The following table summarises Grüneisen parameter and mean nearest-neighbour distance for 7 crystals that contain bromine. The values were computed in VASP at the PBEsol level. The mean atomic mass is not a result of the calculations but follows from the formula.

| crystal | structure | Grüneisen parameter at 300 K | mean nearest-neighbour distance (Å) | mean atomic mass (u) |
|---|---|---|---|---|
| Rb4I3Br | Pm-3m | 1.73 | 3.603 | 100.31 |
| K4I3Br | Pm-3m | 1.74 | 3.459 | 77.12 |
| TlBr | rock salt | 1.93 | 3.280 | 142.14 |
| K4BrCl3 | Pm-3m | 1.63 | 3.167 | 42.83 |
| Na4I3Br | Pm-3m | 1.93 | 3.146 | 69.07 |
| SrCaBrN | P2/m | 1.61 | 2.657 | 55.40 |
| KBrF4 | I4/mcm | 1.33 | 2.055 | 32.50 |

Crystals with a larger Grüneisen parameter tend to have a higher mean atomic mass as well, though not without exceptions. One departure from this is found for Na4I3Br compared with Rb4I3Br. The Grüneisen parameter is larger for Na4I3Br (1.93 against 1.73), but the mean atomic mass is lower (69.07 u against 100.31 u). A steady decrease of the Grüneisen parameter is seen when one element is replaced by the next in its group: Na4I3Br 1.93, K4I3Br 1.74, Rb4I3Br 1.73. The 3 crystals that contain potassium have a mean Grüneisen parameter of 1.57, the others one of 1.80.